### Band gaps for crystals that contain selenium

For a first look at crystals that contain selenium, the table shows the band gaps of 10 of them, as calculated with PBEsol+D3(BJ) in Quantum ESPRESSO 7.5. Before these calculations, the crystal structures had been relaxed with a different method, PBE. One column is different from the rest: the mean atomic mass follows from the formula and is not a calculated result.

```
crystal      structure  mean atomic mass (u)  band gap (eV)
In2CuAgSe4        Aem2                    90          0.000
In2CuAgSe4         I-4                    90          0.000
Ba4Cu2Se3O3         Cm                    80          0.336
ZnCdTeSe          P3m1                    96          0.531
MgZn2CdSe4       P-42m                    73          1.103
K3SbSe4            R3c                    69          1.347
Zn4SeS3           P3m1                    55          1.348
Mg3Zn3Se5S          Cm                    58          1.494
Mg3CdSe4         P-43m                    63          1.795
Sr2SeS          P4/mmm                    72          2.252
```

The mean atomic mass and the band gap tend to move in opposite directions: where the mean atomic mass is higher, the band gap is mostly smaller. Sr2SeS and Zn4SeS3 go against this. With 72 u, Sr2SeS has the higher mean atomic mass (for Zn4SeS3 it is 55 u), but the band gap of Sr2SeS, 2.252 eV, is larger than that of Zn4SeS3, 1.348 eV.